Here we collect 10 films with (110) faces. For each, the density of states near the Fermi level, work function and mean nearest-neighbour distance were calculated with PBEsol, using the unnamed code.

```json
[
  {"crystal": "Fe2CoNi2(110)", "crystal structure": "I4/mmm", "film": "3.5 Å", "DOS within 0.2 eV of the Fermi level (states/eV per atom)": 1.312, "work function (eV)": 4.8, "mean nearest-neighbour distance (Å)": 2.382},
  {"crystal": "Nb4WMo5(110)", "crystal structure": "P4/mmm", "film": "6.8 Å", "DOS within 0.2 eV of the Fermi level (states/eV per atom)": 1.199, "work function (eV)": 4.7, "mean nearest-neighbour distance (Å)": 2.700},
  {"crystal": "MnCoNiPd(110)", "crystal structure": "–", "film": "8 Å, Co at the surface", "DOS within 0.2 eV of the Fermi level (states/eV per atom)": 1.122, "work function (eV)": 4.8, "mean nearest-neighbour distance (Å)": 2.419},
  {"crystal": "FeNi(110)", "crystal structure": "P4/mmm", "film": "14.0 Å", "DOS within 0.2 eV of the Fermi level (states/eV per atom)": 0.843, "work function (eV)": 4.7, "mean nearest-neighbour distance (Å)": 2.448},
  {"crystal": "SrZn2Ag(110)", "crystal structure": "P4/mmm", "film": "4.9 Å", "DOS within 0.2 eV of the Fermi level (states/eV per atom)": 0.570, "work function (eV)": 3.1, "mean nearest-neighbour distance (Å)": 2.802},
  {"crystal": "Al5Cu3Ru2(110)", "crystal structure": "C2/m", "film": "4.0 Å", "DOS within 0.2 eV of the Fermi level (states/eV per atom)": 0.567, "work function (eV)": 4.6, "mean nearest-neighbour distance (Å)": 2.450},
  {"crystal": "Li5Mg2(110)", "crystal structure": "–", "film": "11 Å, Mg at the surface", "DOS within 0.2 eV of the Fermi level (states/eV per atom)": 0.539, "work function (eV)": 3.6, "mean nearest-neighbour distance (Å)": 3.019},
  {"crystal": "NbO(110)", "crystal structure": "Pm-3m", "film": "16.8 Å", "DOS within 0.2 eV of the Fermi level (states/eV per atom)": 0.511, "work function (eV)": 3.4, "mean nearest-neighbour distance (Å)": 2.072},
  {"crystal": "ThGa4Co(110)", "crystal structure": "Cmcm", "film": "11.9 Å", "DOS within 0.2 eV of the Fermi level (states/eV per atom)": 0.501, "work function (eV)": 3.7, "mean nearest-neighbour distance (Å)": 2.519},
  {"crystal": "In2Te(110)", "crystal structure": "–", "film": "12 Å, In at the surface", "DOS within 0.2 eV of the Fermi level (states/eV per atom)": 0.360, "work function (eV)": 4.2, "mean nearest-neighbour distance (Å)": 2.960}
]
```

SrZn2Ag(110) and Al5Cu3Ru2(110) have nearly the same density of states near the Fermi level (0.570 states/eV per atom and 0.567 states/eV per atom), yet their values of work function differ clearly: 3.1 eV against 4.6 eV. Crystals with a higher density of states near the Fermi level mostly have a larger work function as well, although this is a tendency rather than a strict rule. An exception appears with SrZn2Ag(110) and In2Te(110). The work function of SrZn2Ag(110) is smaller (3.1 eV, against 4.2 eV for In2Te(110)), even though SrZn2Ag(110) has the higher density of states near the Fermi level (0.570 states/eV per atom, against 0.360 states/eV per atom).